Electron affinity, minimum direct gap and ionisation energy for a set of films with (010) faces

Listed below are the electron affinity, minimum direct gap and ionisation energy of 11 films with (010) faces, as calculated with HSE06 in VASP. For the crystal structures, a prior relaxation with PBE was used.

```json
[
  {"crystal": "GaIn2Sb2As(010)", "crystal structure": "Imm2", "film": "13.5 Å", "electron affinity (eV)": 4.30, "minimum direct gap (eV)": 0.54, "ionisation energy (eV)": 4.8},
  {"crystal": "In3AsP2(010)", "crystal structure": "Imm2", "film": "6.4 Å", "electron affinity (eV)": 4.27, "minimum direct gap (eV)": 1.58, "ionisation energy (eV)": 5.4},
  {"crystal": "Ga3As2P(010)", "crystal structure": "Imm2", "film": "18.0 Å", "electron affinity (eV)": 3.70, "minimum direct gap (eV)": 1.82, "ionisation energy (eV)": 5.4},
  {"crystal": "SnPbTeS(010)", "crystal structure": "Cm", "film": "4.4 Å", "electron affinity (eV)": 3.29, "minimum direct gap (eV)": 1.96, "ionisation energy (eV)": 5.1},
  {"crystal": "TiSiO4(010)", "crystal structure": "Cmmm", "film": "15.9 Å", "electron affinity (eV)": 6.18, "minimum direct gap (eV)": 2.41, "ionisation energy (eV)": 8.6},
  {"crystal": "GeSnO4(010)", "crystal structure": "Cmmm", "film": "6.6 Å", "electron affinity (eV)": 6.22, "minimum direct gap (eV)": 2.73, "ionisation energy (eV)": 8.9},
  {"crystal": "Ge2N2O(010)", "crystal structure": "Cmc2_1", "film": "8.8 Å", "electron affinity (eV)": 4.49, "minimum direct gap (eV)": 2.95, "ionisation energy (eV)": 7.4},
  {"crystal": "SiGeN2O(010)", "crystal structure": "Cm", "film": "7.5 Å", "electron affinity (eV)": 4.48, "minimum direct gap (eV)": 2.96, "ionisation energy (eV)": 7.4},
  {"crystal": "Si3Ge(010)", "crystal structure": "P2_1/m", "film": "5.8 Å, H-capped", "electron affinity (eV)": 2.76, "minimum direct gap (eV)": 3.15, "ionisation energy (eV)": 5.6},
  {"crystal": "TiO2(010)", "crystal structure": "Pnma", "film": "3.8 Å", "electron affinity (eV)": 3.74, "minimum direct gap (eV)": 5.19, "ionisation energy (eV)": 8.9},
  {"crystal": "PbF2(010)", "crystal structure": "Pnma", "film": "7.8 Å", "electron affinity (eV)": 2.00, "minimum direct gap (eV)": 5.68, "ionisation energy (eV)": 7.7}
]
```

The largest minimum direct gap in the table belongs to PbF2(010), at 5.68 eV, and the smallest to GaIn2Sb2As(010), at 0.54 eV. Across the table, a larger minimum direct gap is mostly found in crystals whose ionisation energy is higher. For TiSiO4(010) and Si3Ge(010) the tendency is reversed: ionisation energy 8.6 eV against 5.6 eV, minimum direct gap 2.41 eV against 3.15 eV, so TiSiO4(010) has the higher ionisation energy but the smaller minimum direct gap.